We used VASP 6.6.1 with r2SCAN to calculate the electron affinity and minimum direct gap of 7 films that contain indium, and the table summarizes what came out. The crystal structures had been relaxed beforehand with PBEsol.

| crystal | crystal structure | film | electron affinity (eV) | minimum direct gap (eV) |
|---|---|---|---|---|
| KMg3In2Bi3(100) | – | 7 Å, In at the surface | 4.315 | 0.326 |
| GaIn4Sb5(100) | Imm2 | 6.8 Å | 4.458 | 0.467 |
| Al2GaIn3As3P3(010) | Cm | 6.1 Å | 4.712 | 0.928 |
| In5SbAs4(100) | I-4m2 | 8.8 Å | 3.943 | 0.998 |
| Al2GaInSb4(010) | Cm | 8.8 Å | 4.027 | 1.266 |
| GaInSb2(11-20) | P3m1 | 8.9 Å | 3.818 | 1.416 |
| Al3InO6(0001) | – | 9 Å, In at the surface | 2.141 | 2.518 |

The largest electron affinity in the table belongs to Al2GaIn3As3P3(010), at 4.712 eV, while Al3InO6(0001) has the smallest, at 2.141 eV. There is a general tendency for the electron affinity to be smaller where the minimum direct gap is larger. Al2GaIn3As3P3(010) and KMg3In2Bi3(100) run against this tendency. Although the minimum direct gap of Al2GaIn3As3P3(010) is larger, 0.928 eV as against 0.326 eV, its electron affinity (4.712 eV) is larger than that of KMg3In2Bi3(100) (4.315 eV). For the 4 crystals that contain gallium, the mean electron affinity comes to 4.254 eV, and for the rest it comes to 3.466 eV.